Calculations with MACE-MPA-0 in MACE 0.3.16 provide the change in volume per atom and distance to the site's neighbours of 10 point defects in crystals that contain titanium, which are given in the table below.

| crystal | crystal structure | defect | change in volume (%) | mean distance to neighbours (Å) |
|---|---|---|---|---|
| Ti2TaAlC2 | P6_3mc | 16.7% Nb | 0.2 | 2.1767 |
| ZrTi3O8 | P2/m | F-doped, cell of 24 atoms | 1.9 | 2.2270 |
| Ti8CN7 | Cmmm | 7.14% P | 3.4 | 2.2844 |
| TiTa3C3 | R3m | 8.33% P | 2.5 | 2.3340 |
| PbTiO3 | P4mm | 25% Ag | −3.8 | 2.4310 |
| TiNbN2 | I4_1/amd | 25% S | 19.3 | 2.4677 |
| TiPtGe | half-Heusler | In-doped, cell of 24 atoms | 1.4 | 2.6737 |
| TiSi | Pnma | 25% Sc | 5.5 | 2.7107 |
| TiZnGa2 | P4/mmm | Mg-doped, cell of 32 atoms | 1.0 | 2.8188 |
| Ti4AlCdC2 | P-6m2 | Fe-doped, cell of 32 atoms | −0.9 | 2.9418 |

In this table, the distance to the site's neighbours and the change in volume per atom show no clear relation. TiNbN2 with 25% S shows the largest change in volume per atom in the table (19.3 %), while the smallest belongs to PbTiO3 with 25% Ag (−3.8 %).